### Computed values of gap between filled and empty levels and maximum atomic spin moment: point defects in crystals that contain germanium

This table contains calculated gap between filled and empty levels and maximum atomic spin moment for 8 point defects in crystals that contain germanium. Method: r2SCAN+rVV10. Program: the unnamed code. The calculations used structures previously relaxed with r2SCAN.

```
crystal,crystal structure,defect,gap between filled and empty levels (eV),max. spin moment of an atom (μB)
Al2SiGeO7,Cm,"Fe-doped, cell of 44 atoms",0.7,2.8
Cu2GeO4,I4_1/amd,"Ag-doped, cell of 28 atoms",0.9,0.7
Mg2HfGeO6,R3,"Ge vacancy, cell of 39 atoms",0.0,0.6
SiGeSnN4,P2_1/m,25% B,0.1,0.3
GeBi2O5,Cmc2_1,"F interstitial, cell of 33 atoms",0.4,0.3
CaGe2O5,Pbam,"Ga-doped, cell of 32 atoms",0.1,0.2
BaLi2GeS4,I-42m,"Ba vacancy, cell of 31 atoms",0.0,0.1
BaGeB2O6,R-3,"Ga-doped, cell of 70 atoms",0.0,0.1
```

Crystals with a larger maximum atomic spin moment tend to have a larger gap between filled and empty levels. The tendency does not hold in every case. Compare the Ge vacancy in Mg2HfGeO6 and Ga-doped CaGe2O5: the former has the larger maximum atomic spin moment (0.6 μB against 0.2 μB), but its gap between filled and empty levels is smaller (0.0 eV against 0.1 eV).